The table lists the defect formation energy, gap between filled and empty levels and maximum shift of a host atom of 7 point defects in crystals that contain indium, calculated with r2SCAN in VASP 6.6.1.

```
crystal,crystal structure,defect,defect formation energy (eV),gap between filled and empty levels (eV),max. shift of a host atom (Å)
ScInO3,R3m,"Sc vacancy, cell of 34 atoms",13.954,0.000,0.1
InAlSb2,P3m1,"In-on-Al antisite, cell of 36 atoms",-0.024,0.826,0.1
AlInO3,Cm,"In-on-Al antisite (4-fold site), cell of 30 atoms",3.757,2.278,0.3
Al3Ga2InN6,Cm,"Al vacancy (site 1 of 3), cell of 35 atoms",9.446,0.317,0.3
Al2In2P3N,P3m1,"N-on-P antisite (next to 4 Al), cell of 32 atoms",0.154,0.000,0.4
InAlN2,P3m1,"N interstitial, cell of 37 atoms",2.869,0.408,0.6
InGaZnO4,R3m,"S interstitial, cell of 29 atoms",4.265,1.256,1.3
```

The maximum shift of a host atom gives no clear guide to the gap between filled and empty levels here. For the 3 crystals that contain nitrogen, the mean gap between filled and empty levels is 0.242 eV. For the rest it is 1.090 eV. The defects are neutral, and their energies are for atoms exchanged with the pure elements.